Gap between filled and empty levels and maximum atomic spin moment in a set of point defects in crystals that contain lithium

This section reports calculated gap between filled and empty levels and maximum atomic spin moment for 11 point defects in crystals that contain lithium. All values come from HSE06 calculations carried out in the unnamed code. Note on method: the structures were relaxed with r2SCAN ahead of, and independently of, the calculations reported here.

| crystal | crystal structure | defect | gap between filled and empty levels (eV) | max. spin moment of an atom (μB) |
|---|---|---|---|---|
| Li3N | P6/mmm | C-doped, cell of 32 atoms | 0.00 | 0.462 |
| Li2TiF6 | P4_2/mnm | Fe-doped, cell of 36 atoms | 2.16 | 3.288 |
| Li2O | antifluorite | 2.5% Cd | 1.13 | 0.126 |
| KLi4NbO5 | P-1 | Li-on-Nb antisite, cell of 44 atoms | 1.33 | 0.760 |
| Na3LiAl4O8 | C2 | Al vacancy (site 1 of 3), cell of 31 atoms | 0.58 | 0.638 |
| LiGe2N3 | Cmc2_1 | Ge vacancy, cell of 35 atoms | 0.92 | 1.178 |
| Li2Se | antifluorite | As-doped, cell of 48 atoms | 0.00 | 0.327 |
| LiCr3O8 | Pnnm | O vacancy (site 1 of 3), cell of 47 atoms | 1.90 | 2.386 |
| LiLa2FeO6 | R-3 | F-doped, cell of 40 atoms | 1.82 | 2.746 |
| LiNbO3 | R3c | P-doped, cell of 40 atoms | 1.70 | 0.442 |
| LiAuF6 | R-3 | Ni-doped, cell of 32 atoms | 1.31 | 0.737 |

As a rule, though not without exceptions, the crystals with a larger gap between filled and empty levels are also those with a larger maximum atomic spin moment. One departure from the trend involves P-doped LiNbO3 and the Ge vacancy in LiGe2N3. The gap between filled and empty levels is 1.70 eV for P-doped LiNbO3 and 0.92 eV for the Ge vacancy in LiGe2N3, whereas the maximum atomic spin moment is 0.442 μB and 1.178 μB respectively, so the maximum atomic spin moment of P-doped LiNbO3 is smaller despite its larger gap between filled and empty levels.